**Mean nearest-neighbour distance and formation energy of crystals that contain germanium**

The table lists the mean nearest-neighbour distance and formation energy of 8 crystals that contain germanium, calculated with SevenNet-l3i5 in SevenNet. Mean atomic masses are taken from the formula and were not calculated.

| crystal | structure | mean nearest-neighbour distance (Å) | mean atomic mass (u) | formation energy (eV/atom) |
|---|---|---|---|---|
| MgAg2GeTe4 | I-42m | 2.724 | 102.9 | −0.284 |
| Ge3Sn | Pmn2_1 | 2.543 | 84.1 | 0.022 |
| RuGe | C2/m | 2.537 | 86.8 | −0.215 |
| Si16Ge3C | P1 | 2.264 | 34.0 | 0.068 |
| GeSnO3 | cubic perovskite | 2.184 | 47.9 | −0.921 |
| SiGe5N8 | Pm | 1.820 | 35.9 | −0.254 |
| SiGeO4 | C2/m | 1.818 | 27.5 | −2.086 |
| Hf2Si4GeSnO16 | P-4m2 | 1.715 | 38.2 | −2.545 |

- The largest mean nearest-neighbour distance belongs to MgAg2GeTe4, the smallest to Hf2Si4GeSnO16.
- Mean atomic mass and mean nearest-neighbour distance mostly rise together here.
- Hf2Si4GeSnO16 runs against this: its mean atomic mass is higher than that of Si16Ge3C (38.2 u against 34.0 u), but its mean nearest-neighbour distance is smaller (1.715 Å against 2.264 Å).